## Calculated density of states near the Fermi level and mean nearest-neighbour distance for a set of crystals that contain aluminium

The density of states near the Fermi level and mean nearest-neighbour distance shown below for 12 crystals that contain aluminium were calculated with PBEsol, with every run done in VASP.

| crystal | structure | DOS within 0.2 eV of the Fermi level (states/eV per atom) | mean nearest-neighbour distance (Å) |
|---|---|---|---|
| ZnAl2 | CdI2 type | 0.347 | 2.791 |
| AlAg | Fd-3m | 0.456 | 2.788 |
| TiAl | C2/m | 0.647 | 2.738 |
| Al2NiAg | R3m | 0.466 | 2.561 |
| MnAl2Ir | P4/mmm | 0.522 | 2.558 |
| AlCuRu | I4mm | 0.976 | 2.535 |
| Al2CuPt | P2_1 | 0.259 | 2.527 |
| MnAlFeCo | F-43m | 1.025 | 2.430 |
| AlCo3 | P-6m2 | 0.760 | 2.429 |
| Al4Ni3Cu2Pt | P3m1 | 0.512 | 2.388 |
| Nb2AlCN2 | I4mm | 0.267 | 2.098 |
| ScTiAlBiO6 | R3 | 0.282 | 1.984 |

Set against the density of states near the Fermi level, the mean nearest-neighbour distance of these crystals shows no evident trend. The mean nearest-neighbour distance ranges from 1.984 Å for ScTiAlBiO6 to 2.791 Å for ZnAl2.